The mean nearest-neighbour distance, density of states at the Fermi level and density shown below were not measured but calculated, with PBE in GPAW 26.7.0, for 6 crystals of space group I4mm.

<table>
<tr><th>crystal</th><th>mean nearest-neighbour distance (Å)</th><th>DOS at the Fermi level (states/eV per atom)</th><th>density (g/cm³)</th></tr>
<tr><td>TaSiGe</td><td>2.734</td><td>0.283</td><td>9.975</td></tr>
<tr><td>MoSiGe</td><td>2.639</td><td>0.112</td><td>7.522</td></tr>
<tr><td>VSiGe</td><td>2.608</td><td>0.430</td><td>6.038</td></tr>
<tr><td>FeCoNi</td><td>2.490</td><td>1.246</td><td>8.523</td></tr>
<tr><td>WMoO5</td><td>1.875</td><td>0.407</td><td>4.777</td></tr>
<tr><td>VWO5</td><td>1.835</td><td>0.327</td><td>4.419</td></tr>
</table>

Of all the crystals listed, TaSiGe has the largest mean nearest-neighbour distance (2.734 Å) and VWO5 the smallest (1.835 Å). As a rule of thumb for this table, a larger mean nearest-neighbour distance mostly comes with a higher density, even if not every pair of crystals follows it. We should not expect the rule to hold for every pair. For MoSiGe and FeCoNi, the mean nearest-neighbour distance values are 2.639 Å and 2.490 Å, so MoSiGe has the larger one, but the density values are 7.522 g/cm³ and 8.523 g/cm³, and the density of MoSiGe is lower.